# Crystals of space group I-42m that contain sulfur: Poisson's ratio and lattice parameter a

The table lists the Poisson's ratio and lattice parameter a of 6 crystals of space group I-42m that contain sulfur, calculated with PET-OMat-S+D3(BJ) in UPET 0.3.1.

```
crystal    Poisson's ratio  a (Å)
ScCd2CuS4            0.409   5.63
Cd4TeSeS2            0.378   6.10
LiGa2AgS4            0.333   5.25
Li2CdSnS4            0.331   5.63
Ge3SnS8              0.291   5.03
GeSn3S8              0.285   5.23
```

Where the lattice parameter a is larger, the Poisson's ratio tends to be higher as well. Cd4TeSeS2 breaks this tendency: its lattice parameter a is larger than that of ScCd2CuS4 (6.10 Å against 5.63 Å), yet its Poisson's ratio is lower (0.378 against 0.409). Cd4TeSeS2 has the largest lattice parameter a in the table, 6.10 Å. Ge3SnS8 has the smallest lattice parameter a, 5.03 Å.